This table covers 11 crystals of space group Pm-3m. The elastic constant C12 and elastic constant C11 shown for each were calculated with PBEsol, with GPAW as the code.

| crystal | C12 (GPa) | C11 (GPa) |
|---|---|---|
| HfIn3N4 | 122.79 | 312 |
| Mg3CuO4 | 111.06 | 305 |
| Mg3ZnO4 | 105.82 | 288 |
| Sc3HfN4 | 102.93 | 511 |
| Cd3SnO | 69.59 | 87 |
| Sc3PbC | 42.38 | 232 |
| CdSn3S4 | 24.09 | 142 |
| ZnSn3S4 | 23.57 | 145 |
| Ca3GeSe4 | 18.02 | 129 |
| Ca3AsCl3 | 12.73 | 99 |
| Na3SbTe4 | 5.34 | 90 |

Looking at the elastic constant C12, HfIn3N4 comes out on top with 122.79 GPa, and Na3SbTe4 comes last with 5.34 GPa. Broadly speaking, the crystals whose elastic constant C11 is higher are also the ones whose elastic constant C12 is higher. For ZnSn3S4 against Cd3SnO it works the other way: the higher elastic constant C11 belongs to ZnSn3S4 (145 GPa against 87 GPa), but the elastic constant C12 of ZnSn3S4 is lower (23.57 GPa against 69.59 GPa). We see this again when comparing Sc3HfN4 with Mg3CuO4. The elastic constant C11 is 511 GPa for Sc3HfN4 and 305 GPa for Mg3CuO4, and the elastic constant C12 is 102.93 GPa and 111.06 GPa respectively, so Sc3HfN4 combines the higher elastic constant C11 with the lower elastic constant C12 of the two. The 3 crystals that contain oxygen have a mean elastic constant C12 of 95.49 GPa, compared with 43.98 GPa for the others.